# Maximum gap near the Fermi level and maximum atomic spin moment for a set of point defects in crystals that contain oxygen

The following values of maximum gap near the Fermi level and maximum atomic spin moment were calculated for 8 point defects in crystals that contain oxygen with LDA, using SIESTA. The calculations used structures previously relaxed with PBE.

| crystal | crystal structure | defect | max. gap near the Fermi level (eV) | max. spin moment of an atom (μB) |
|---|---|---|---|---|
| WO3 | P4/nmm | W interstitial, cell of 33 atoms | 0.7 | 1.824 |
| ZrO2 | P2_1/c | Zr vacancy, cell of 23 atoms | 3.2 | 0.823 |
| MgZnO2 | Cm | 16.7% N | 0.8 | 0.783 |
| YTaO4 | P2/c | Y vacancy, cell of 23 atoms | 3.3 | 0.522 |
| Al3GaO6 | Cm | Al vacancy (site 2 of 3), cell of 29 atoms | 3.5 | 0.502 |
| ScAl2InO6 | R3 | In vacancy, cell of 39 atoms | 3.1 | 0.462 |
| ZnCdO2 | Pmm2 | Cd vacancy, +1% biaxial strain in the (100) plane, cell of 31 atoms | 0.2 | 0.300 |
| HfO2 | P2_1/c | Bi-doped, cell of 24 atoms | 3.2 | 0.163 |

The maximum atomic spin moment and the maximum gap near the Fermi level show no clear relation in this table. At 3.5 eV, the maximum gap near the Fermi level of the Al vacancy in Al3GaO6 is the largest in the set. That of the Cd vacancy in ZnCdO2, 0.2 eV, is the smallest.